### Crystals of four elements and their elastic constant C13, mean nearest-neighbour distance, elastic constant C33 and elastic constant C12

Here we have 10 crystals of four elements, and for each one the table lists the elastic constant C13, mean nearest-neighbour distance, elastic constant C33 and elastic constant C12, which we calculated with MACE-MPA-0 in MACE.

```
crystal               C13 (GPa)  mean nearest-neighbour distance (Å)  C33 (GPa)  C12 (GPa)
YGa2InO6 (P-3m1)          127.8                                 2.01      235.4        120
AlInCd2O5 (P6_3/mmc)       99.2                                 2.07      246.2         96
Mg4SiSnO8 (I-4)            84.0                                 1.86      144.4         94
Zn2CdCu2O5 (R3m)           82.2                                 2.01      189.8         92
LaScNb2O8 (I-4)            79.9                                 1.98      152.0        126
EuAgPdAs2 (P4/nmm)         61.0                                 2.72       99.3         47
HoGa3Cd2Co (P-4m2)         54.0                                 2.71      109.1         52
GaInBi2S6 (P-6m2)          49.5                                 2.56       77.1         62
Mn3Cu3SbP2 (P-6)           40.2                                 2.43      109.7         63
K4ZnAsP (R3m)               7.3                                 2.87       34.0          8
```

Among these crystals, K4ZnAsP has the largest mean nearest-neighbour distance, 2.87 Å, while Mg4SiSnO8 has the smallest, 1.86 Å. There's a tendency here in the other direction. Where the mean nearest-neighbour distance is larger, the elastic constant C12 is usually lower. Against the trend, YGa2InO6 has a larger mean nearest-neighbour distance than Mg4SiSnO8, 2.01 Å against 1.86 Å, and an elastic constant C12 that is higher, 120 GPa against 94 GPa.